Using UPET 0.3.1 at the PET-MAD-S 1.6 level, we calculated the mean nearest-neighbour distance and surface energy of 8 films that contain germanium. The results are tabulated below.

| crystal | crystal structure | film | mean nearest-neighbour distance (Å) | surface energy (J/m²) |
|---|---|---|---|---|
| TaGe2(0001) | P6_222 | 9.0 Å | 2.630 | 1.68 |
| TiVSi3Ge(100) | C2 | 8.2 Å | 2.468 | 1.87 |
| GeSb2Te4(10-11) | R-3m | 11.0 Å | 2.813 | 0.22 |
| Ru2SiGe(001) | P2_1 | 9.5 Å | 2.395 | 2.34 |
| Pd2SiGe(001) | P2_1 | 5.4 Å | 2.393 | 0.82 |
| Ge2Sn3(100) | P4/mbm | 4.0 Å | 2.946 | 0.33 |
| Ge3N4(0001) | P6_3/m | 6.2 Å | 1.773 | 2.18 |
| MoSiGe(010) | Fdd2 | 8.8 Å | 2.536 | 1.62 |

- On the whole, the surface energy tends to fall as the mean nearest-neighbour distance rises.
- For TaGe2(0001) and Pd2SiGe(001) the pattern is reversed: TaGe2(0001) has the larger mean nearest-neighbour distance (2.630 Å vs 2.393 Å) but the higher surface energy (1.68 J/m² vs 0.82 J/m²).
- Of the crystals listed, Ge2Sn3(100) has the largest mean nearest-neighbour distance (2.946 Å) and Ge3N4(0001) the smallest (1.773 Å).